Table of volume per atom and band gap for crystals that contain oxygen

For 13 crystals that contain oxygen, we calculated the volume per atom and band gap with BLYP, using VASP, and gathered the results in the table.

| crystal | structure | volume per atom (Å³) | band gap (eV) |
|---|---|---|---|
| TaHO3 | R-3c | 9.4 | 2.392 |
| Ti3SnO8 | Immm | 11.5 | 1.606 |
| NaTaO3 | R3c | 12.5 | 2.833 |
| Sr2TiSnO6 | Pmm2 | 13.6 | 2.036 |
| SiO2 | P6_222 | 14.2 | 5.496 |
| ThO2 | Pnma | 14.5 | 3.807 |
| SrCaZr2O6 | P4/mmm | 14.7 | 3.304 |
| Si2GeO6 | C222 | 15.2 | 4.256 |
| LaLuO3 | Pnma | 15.4 | 4.056 |
| Si2SnO6 | C222 | 16.9 | 3.000 |
| HfSi2O6 | C222 | 17.5 | 4.875 |
| ZrSi2O6 | C222 | 17.8 | 4.962 |
| ZrSiO4 | F-43m | 24.2 | 4.873 |

Crystals with a larger volume per atom tend to have a larger band gap as well, though not in every case. The trend does not hold for Si2SnO6 and SiO2. With 16.9 Å³ against 14.2 Å³, Si2SnO6 is the one whose volume per atom is larger, but its band gap is smaller (3.000 eV against 5.496 eV). On average, the volume per atom is 18.9 Å³ for the 3 crystals that contain zirconium and 14.1 Å³ for the others. ZrSiO4 has the largest volume per atom in the table, at 24.2 Å³, and TaHO3 the smallest, at 9.4 Å³.